## Calculated mean nearest-neighbour distance and density of states near the Fermi level for films with (100) faces

In this section we look at 17 films with (100) faces, whose mean nearest-neighbour distance and density of states near the Fermi level were calculated with PBEsol in VASP and are given in the table below.

| crystal | crystal structure | film | mean nearest-neighbour distance (Å) | DOS within 0.2 eV of the Fermi level (states/eV per atom) |
|---|---|---|---|---|
| TaW(100) | Cmmm | 9.6 Å | 2.6929 | 1.236 |
| Al2NiPt(100) | P2_1 | 14.2 Å | 2.4561 | 0.273 |
| Zr4ZnPt(100) | – | 11 Å, Zr at the surface | 2.7759 | 1.208 |
| Te3S2(100) | – | 11 Å, S at the surface | 2.7006 | 0.588 |
| CuAu(100) | Pmmn | 8.4 Å | 2.5408 | 0.330 |
| ZrSi(100) | Pnma | 13.9 Å | 2.5680 | 0.530 |
| TiCd(100) | P4/nmm | 10.0 Å | 2.7617 | 0.988 |
| ZrTiSi3Ge(100) | C2 | 8.7 Å | 2.5272 | 0.488 |
| CoNi6(100) | C2/m | 14.9 Å | 2.4116 | 1.410 |
| Fe2Ni3(100) | C2/m | 7.2 Å | 2.3950 | 1.057 |
| PdSn(100) | Pnma | 9.1 Å | 2.6669 | 0.417 |
| SrPd2As2(100) | P4/nmm | 6.6 Å | 2.6211 | 0.669 |
| Sc2InNiPd(100) | – | 7 Å, Pd at the surface | 2.6100 | 0.703 |
| Al3Sn(100) | I4/mmm | 10.6 Å | 2.9446 | 0.405 |
| Ni5Pd2(100) | C2/m | 4.0 Å | 2.3972 | 2.129 |
| MoSi2(100) | – | 8 Å, Mo at the surface | 2.5450 | 0.575 |
| OsO2(100) | rutile | 11.2 Å | 1.9428 | 0.512 |

The mean nearest-neighbour distance does not appear to follow the density of states near the Fermi level in any clear way across this table.